We calculated the Young's modulus, bulk modulus and net spin moment per atom of 6 crystals of space group P4/mmm. The method was PBE. The calculations ran in VASP. The mean atomic mass was not calculated. It is taken from the formula.

```
crystal  Young's modulus (GPa)  bulk modulus (GPa)  mean atomic mass (u)  net moment per atom (μB)
FeAg                     117.8              120.88                    82                     1.427
Cr2CN                    334.1              244.79                    33                     0.851
FeCu3                    144.2              143.07                    62                     0.662
AlCo2Cu                  201.0              172.60                    52                     0.320
ZnFeCo2                  186.5              162.85                    60                     1.249
Al2CoPt                  178.0              178.58                    77                     0.193
```

Crystals with a higher mean atomic mass mostly have a lower Young's modulus. An exception is Al2CoPt. Its mean atomic mass of 77 u is higher than the 62 u of FeCu3. Its Young's modulus of 178.0 GPa is higher than the 144.2 GPa of FeCu3. The mean Young's modulus is 149.5 GPa for the 3 crystals that contain iron. It is 237.7 GPa for the others.